Table of formation energy and volume per atom for crystals that contain aluminium

Each row is one of 18 crystals that contain aluminium. The columns give the formation energy and volume per atom. These were calculated in the unnamed plane-wave code with PBEsol.

```
crystal      structure  formation energy (eV/atom)  volume per atom (Å³)
ScAl3N4          Pm-3m                       -1.39                 9.161
Hf2NbAlO8          I-4                       -3.19                10.429
AlN           P4_2/mnm                       -1.43                10.893
La2AlGaO6         C2/m                       -3.08                11.237
V2AlC         P6_3/mmc                       -0.58                11.689
LaY2AlO6          P3m1                       -3.16                12.848
NbAlC           P4/nmm                       -0.28                13.078
Al3CoCu           P3m1                       -0.41                13.819
TiNbAlC          P-3m1                       -0.68                13.994
Ta2AlC        P6_3/mmc                       -0.59                14.113
Al2CuAg           Pmm2                       -0.08                14.747
Al5W            P6_322                       -0.16                15.148
AlGa2InAsN3         Cm                       -0.28                16.179
Zr6Al5Ga          C2/m                       -0.47                18.658
AlGa3InP5          R3m                       -0.38                21.190
LaAl2Ge2         P-3m1                       -0.50                22.012
Al2GaBSbAs5        R3m                        0.01                22.450
Al2GaIn2Sb5        R3m                       -0.08                31.173
```

The formation energy ranges from -3.19 eV/atom for Hf2NbAlO8 to 0.01 eV/atom for Al2GaBSbAs5. The formation energy and the volume per atom tend to rise together. A higher formation energy mostly goes with a larger volume per atom. One exception is Al2CuAg. It has a higher formation energy than LaAl2Ge2 (-0.08 eV/atom against -0.50 eV/atom), but a smaller volume per atom (14.747 Å³ against 22.012 Å³). Compare also NbAlC with Zr6Al5Ga. NbAlC has the higher formation energy of the two (-0.28 eV/atom and -0.47 eV/atom). Even so, the volume per atom of NbAlC is smaller: 13.078 Å³, against 18.658 Å³ for Zr6Al5Ga. Mean formation energy of the 3 crystals that contain oxygen: -3.14 eV/atom. Mean formation energy of the others: -0.49 eV/atom.